# Survey of single layers that contain germanium: mean nearest-neighbour distance and band gap

Each of the 6 single layers that contain germanium in the table has its mean nearest-neighbour distance and band gap from a calculation with GFN1-xTB, run in tblite.

<table>
<tr><th>crystal</th><th>mean nearest-neighbour distance (Å)</th><th>band gap (eV)</th></tr>
<tr><td>Pt3GeSe4</td><td>2.440</td><td>0.000</td></tr>
<tr><td>Ge</td><td>2.354</td><td>0.000</td></tr>
<tr><td>GeC</td><td>1.892</td><td>2.380</td></tr>
<tr><td>SiGe3C4</td><td>1.857</td><td>2.539</td></tr>
<tr><td>GeSiC2</td><td>1.843</td><td>2.550</td></tr>
<tr><td>Si3GeC4</td><td>1.840</td><td>2.695</td></tr>
</table>

The band gap and the mean nearest-neighbour distance tend to move in opposite directions: a larger band gap usually comes with a smaller mean nearest-neighbour distance. Averaged over the 3 crystals that contain silicon, the band gap is 2.595 eV. For the remaining crystals it is 0.793 eV.